Change in volume per atom, substitution energy and distance to the site's neighbours of zirconium-doped crystals that contain indium

We tabulate the change in volume per atom, substitution energy and distance to the site's neighbours for 8 zirconium-doped crystals that contain indium. Every entry was calculated. The method is PET-MAD-S 1.6, and the program is UPET 0.3.1.

\begin{tabular}{lrrrrr}
\hline
crystal & crystal structure & defect & change in volume (\%) & substitution energy (eV) & mean distance to neighbours (Å) \\
\hline
Sc4InN3 & P6\_3/mmc & Zr-doped, cell of 48 atoms & 0.207 & 0.4 & 2.178 \\
Sc3GaInN5 & Cm & Zr-doped, cell of 30 atoms & 0.993 & 0.1 & 2.223 \\
Sc3In2N5 & C2/m & Zr-doped, cell of 30 atoms & 0.962 & 0.2 & 2.240 \\
YSc2In2N5 & R3m & Zr-doped, cell of 40 atoms & -0.616 & -0.5 & 2.261 \\
YSc2InN4 & I-4m2 & Zr-doped, cell of 32 atoms & 0.604 & 0.0 & 2.265 \\
YInN2 & P4/mmm & Zr-doped, cell of 32 atoms & -0.032 & -4.7 & 2.282 \\
ScGaInSb3 & I4mm & Zr-doped, cell of 30 atoms & -0.686 & -0.7 & 2.961 \\
Ti2In5 & P4/mbm & Zr-doped, cell of 28 atoms & 1.440 & -0.4 & 3.054 \\
\hline
\end{tabular}

Of all crystals here, Zr-doped Ti2In5 has the largest distance to the site's neighbours. Its value is 3.054 Å. The smallest distance to the site's neighbours is that of Zr-doped Sc4InN3, at 2.178 Å. The distance to the site's neighbours mostly falls as the substitution energy grows. A few crystals may break this pattern. An exception: Zr-doped Ti2In5 has a substitution energy of -0.4 eV, above the -4.7 eV of Zr-doped YInN2. Its distance to the site's neighbours, 3.054 Å, is larger than the 2.282 Å of Zr-doped YInN2. The defect energies use the pure elements as the source and sink of atoms. The defects are neutral.